## Calculated elastic constant C33, elastic constant C12, transverse speed of sound and maximum zone-centre phonon frequency without LO shift for crystals of space group I-4

We calculated the elastic constant C33, elastic constant C12, transverse speed of sound and maximum zone-centre phonon frequency without LO shift of 9 crystals of space group I-4 with PET-MAD-S 1.6, using UPET 0.3.1. The results are collected in the table.

```
crystal,C33 (GPa),C12 (GPa),transverse speed of sound (km/s),"max. phonon at Γ, no LO shift (cm⁻¹)"
Si4PbC5,335,96,5.22,810.94
ZrSi4C5,313,128,5.13,823.26
GaCu2BS4,133,71,3.30,570.99
CdCu2SiSe4,83,52,2.10,371.04
MgCd4S5,72,49,1.94,340.20
Cu2HgSnTe4,59,40,1.62,174.29
MgCu2SnTe4,58,39,1.77,257.23
MgAg2GeSe4,55,43,1.62,282.75
Li2AlInSe4,53,24,2.11,361.40
```

As a tendency, a higher transverse speed of sound went with a higher maximum zone-centre phonon frequency without LO shift in this table. The trend did not hold for Si4PbC5 and ZrSi4C5: Si4PbC5 had the higher transverse speed of sound (5.22 km/s, against 5.13 km/s for ZrSi4C5), but its maximum zone-centre phonon frequency without LO shift, 810.94 cm⁻¹, was lower than that of ZrSi4C5, 823.26 cm⁻¹. Of the crystals in the table, ZrSi4C5 had the highest maximum zone-centre phonon frequency without LO shift (823.26 cm⁻¹) and Cu2HgSnTe4 the lowest maximum zone-centre phonon frequency without LO shift (174.29 cm⁻¹).

The calculations did not establish that every crystal here can be made. Several are so far only on paper.